Net spin moment per atom, density of states near the Fermi level and degree of spin polarisation near the Fermi level in crystals of space group I4/mmm

The table holds calculated net spin moment per atom, density of states near the Fermi level and degree of spin polarisation near the Fermi level. It covers 6 crystals of space group I4/mmm. The calculations used revPBE in SIESTA 5.4.2. The atomic positions and cells were relaxed with PBE before this step.

```json
[
  {"crystal": "Fe4Co", "net moment per atom (μB)": 2.3, "DOS within 0.2 eV of the Fermi level (states/eV per atom)": 1.1, "degree of spin polarisation (%)": 52.96},
  {"crystal": "Fe4Pt", "net moment per atom (μB)": 2.3, "DOS within 0.2 eV of the Fermi level (states/eV per atom)": 0.9, "degree of spin polarisation (%)": 68.06},
  {"crystal": "Fe4Pd", "net moment per atom (μB)": 2.3, "DOS within 0.2 eV of the Fermi level (states/eV per atom)": 0.9, "degree of spin polarisation (%)": 69.04},
  {"crystal": "CaCo2P2", "net moment per atom (μB)": 0.2, "DOS within 0.2 eV of the Fermi level (states/eV per atom)": 0.5, "degree of spin polarisation (%)": 25.72},
  {"crystal": "LaMn2Si2", "net moment per atom (μB)": 0.8, "DOS within 0.2 eV of the Fermi level (states/eV per atom)": 0.6, "degree of spin polarisation (%)": 22.87},
  {"crystal": "Sr2RuO4", "net moment per atom (μB)": 0.1, "DOS within 0.2 eV of the Fermi level (states/eV per atom)": 0.5, "degree of spin polarisation (%)": 10.58}
]
```

There is a positive tendency. Where the net spin moment per atom is larger, the density of states near the Fermi level is mostly higher too. The mean density of states near the Fermi level is 1.0 states/eV per atom for the 3 crystals that contain iron, and 0.5 states/eV per atom for the rest.